### Computed values for films that contain zinc: band gap and ionisation energy

For 7 films that contain zinc, we collect here the band gap and ionisation energy as calculated with PBEsol using the unnamed code.

```
crystal               crystal structure    film  band gap (eV)  ionisation energy (eV)
ZnBeGeSnP4(100)                     I-4   8.1 Å           0.68                    4.98
ZnMoO4(110)                        P2/c   7.2 Å           2.43                    7.96
Zn2GaNO2(100)                    Cmc2_1   4.8 Å           1.70                    5.55
MgZn2N2(11-20)                    P-3m1   9.9 Å           0.44                    4.43
K4ZnP2(11-20)                      R-3m   8.4 Å           0.37                    2.83
HgZnTe2(110)                      I-42d  13.4 Å           0.87                    5.00
Zn2CdHg3Se3S3(10-10)               P31m  18.5 Å           0.68                    5.56
```

At one end of the range sits ZnMoO4(110), with an ionisation energy of 7.96 eV. At the other end is K4ZnP2(11-20), with 2.83 eV. Looking down the table, the crystals with a higher ionisation energy mostly show a larger band gap as well. Zn2CdHg3Se3S3(10-10) does not fit this tendency: its ionisation energy is higher than that of HgZnTe2(110) (5.56 eV against 5.00 eV), yet its band gap is smaller (0.68 eV against 0.87 eV). Although Zn2GaNO2(100) and Zn2CdHg3Se3S3(10-10) are almost identical in ionisation energy (5.55 eV versus 5.56 eV), they differ noticeably in band gap (1.70 eV versus 0.68 eV).